Calculations with PBEsol in Quantum ESPRESSO 7.5 provided the density of states near the Fermi level and defect formation energy of the 11 point defects in crystals that contain titanium listed here.

| crystal | crystal structure | defect | DOS within 0.4 eV of the Fermi level (states/eV per atom) | defect formation energy (eV) |
|---|---|---|---|---|
| Ti5Te4 | I4/m | N interstitial, cell of 28 atoms | 0.72 | -3.53 |
| LiTiS2 | P-3m1 | Li-on-Ti antisite, cell of 36 atoms | 0.37 | 1.37 |
| TiNbCN | R3m | Ti-on-Nb antisite, cell of 28 atoms | 0.34 | -1.05 |
| Ti2AlN | P6_3/mmc | Al-on-N antisite, cell of 32 atoms | 0.45 | 8.90 |
| TiNb2MoN4 | P2/m | Nb-on-Ti antisite, cell of 32 atoms | 0.34 | 0.96 |
| Ti4CN3 | P4/mmm | N-on-C antisite, cell of 32 atoms | 0.37 | -1.98 |
| Ti4Al3Ga | Cmmm | Al vacancy (next to 3 Al, 1 Ga and 8 Ti), cell of 31 atoms | 0.88 | 2.77 |
| HfTi2CN2 | I4mm | Ti-on-Hf antisite, cell of 30 atoms | 0.32 | 0.09 |
| Ti2Al5 | R-3m | Al-on-Ti antisite, cell of 28 atoms | 0.62 | -0.56 |
| TiAs | P6_3/mmc | As vacancy (site 1 of 2), cell of 31 atoms | 0.64 | 3.62 |
| TiTaAl6 | P4/mmm | Ta vacancy, cell of 31 atoms | 0.32 | 1.73 |

Of the crystals in the table, 5 contain nitrogen. Their mean density of states near the Fermi level is 0.36 states/eV per atom, while the others average 0.59 states/eV per atom. No clear link between the density of states near the Fermi level and the defect formation energy is apparent in these data. The defects are neutral, and their energies refer to atoms exchanged with the pure elements.